**Crystals that contain scandium: density and volume per atom**

Calculated density and volume per atom of 8 crystals that contain scandium are given below. Method: MACE-MPA-0. Program: MACE.

| crystal | structure | density (g/cm³) | volume per atom (Å³) |
|---|---|---|---|
| Sc8AlInN10 | P-1 | 4.7 | 11.32 |
| Sc2AsPO8 | I-4m2 | 3.9 | 11.52 |
| MgSc2HfO6 | R3 | 5.4 | 11.87 |
| ScNi6AsP3 | P-6m2 | 6.9 | 12.44 |
| ScAlBi2O6 | R-3 | 7.6 | 12.76 |
| ScBiO3 | R32 | 6.9 | 14.45 |
| ScGaCdC2 | P-4m2 | 5.3 | 15.88 |
| ScTaSbP | P6_3mc | 8.0 | 19.68 |

The volume per atom of ScTaSbP, 19.68 Å³, is the largest in the table. That of Sc8AlInN10, 11.32 Å³, is the smallest. The table shows a tendency toward a higher density in crystals with a larger volume per atom. Against the tendency: volume per atom 15.88 Å³ for ScGaCdC2 and 12.44 Å³ for ScNi6AsP3, density 5.3 g/cm³ and 6.9 g/cm³. The density of ScGaCdC2 is thus lower despite its larger volume per atom. Density in g/cm³ is 1.6605 times the mean atomic mass in u divided by the volume per atom in Å³.